Calculations with LDA, performed in GPAW 26.7.0, yield the band gaps of the 11 crystals of space group R3m listed below. Structural relaxation preceded the calculations and was carried out with PBE+D3(BJ). The mean atomic mass is determined by the formula alone and requires no calculation. Calculations of this kind do not establish whether all of these crystals can be made. Some of them exist only on paper.

| crystal | mean atomic mass (u) | band gap (eV) |
|---|---|---|
| TaSeS | 97 | 0.00 |
| GaAuTeSe | 118 | 0.00 |
| AlAuBrN | 79 | 0.00 |
| Hg2AsI | 151 | 0.00 |
| ReTeS | 115 | 0.00 |
| GaInSe2 | 86 | 0.16 |
| Sb2Te2Se | 116 | 0.19 |
| LiPNF | 18 | 1.06 |
| LiSbNF | 40 | 1.34 |
| LiBiNF | 62 | 1.38 |
| LiAsNF | 29 | 1.39 |

Crystals with a larger band gap tend to have a lower mean atomic mass. Of Sb2Te2Se and AlAuBrN, it is Sb2Te2Se that has the larger band gap (0.19 eV, against 0.00 eV for AlAuBrN). Its mean atomic mass, however, is higher: 116 u against 79 u. Another case of this kind concerns LiBiNF and LiPNF. Although the band gap of LiBiNF (1.38 eV) is larger than that of LiPNF (1.06 eV), the mean atomic mass of LiBiNF, 62 u, is higher than the 18 u found for LiPNF.